Table of minimum direct gaps for crystals that contain antimony

Here we collect the minimum direct gaps of 8 crystals that contain antimony. The values come from calculations with PBE0@PBE, run in GPAW. All structures were first relaxed with PBEsol. The calculations here used those structures. The mean atomic mass is set by the formula of each crystal. The calculations do not affect it.

```
crystal,structure,mean atomic mass (u),minimum direct gap (eV)
Li3Sb,P6_3/mmc,35.65,3.1
Na2Be2SbAs,P-6m2,43.45,2.3
LiBeSb,P4/nmm,45.90,2.0
K3Sb2Cl9,P321,48.56,4.0
Al8Sb4AsP3,R3m,54.42,1.7
Rb3Sb2Cl9,P321,58.50,3.8
PbSb2O6,P-31m,60.75,4.2
Al3Sb2As,P3m1,66.56,1.7
```

A mean minimum direct gap of 1.9 eV holds for the 3 crystals that contain arsenic. The other crystals have a mean minimum direct gap of 3.4 eV. The minimum direct gap and the mean atomic mass show no clear relation in this table.